Below are 10 crystals with the Heusler structure. For each, minimum optical phonon frequency, maximum zone-centre phonon frequency without LO shift and volume per atom were computed with r2SCAN in GPAW.

| crystal | min. optical phonon at Γ (cm⁻¹) | max. phonon at Γ, no LO shift (cm⁻¹) | volume per atom (Å³) |
|---|---|---|---|
| RbKAu2 | 34.0 | 99 | 32.45 |
| TiTaRu2 | 164.7 | 223 | 15.16 |
| ZnCo2Ge | 202.1 | 249 | 11.50 |
| NaLi2Sb | 138.5 | 301 | 19.81 |
| Al2CoCu | 167.2 | 337 | 12.11 |
| Al2CoRh | 227.7 | 351 | 12.42 |
| LiZn2Ir | 160.9 | 384 | 13.36 |
| VAlFe2 | 252.0 | 393 | 11.45 |
| LiRh2As | 163.3 | 430 | 12.90 |
| LiAl2Cu | 192.1 | 446 | 13.47 |

Where the volume per atom is larger, the minimum optical phonon frequency is mostly lower. TiTaRu2 and LiZn2Ir go against this. TiTaRu2 has the larger volume per atom (15.16 Å³ against 13.36 Å³) but the higher minimum optical phonon frequency (164.7 cm⁻¹ against 160.9 cm⁻¹). The volume per atom ranges from 11.45 Å³ for VAlFe2 to 32.45 Å³ for RbKAu2.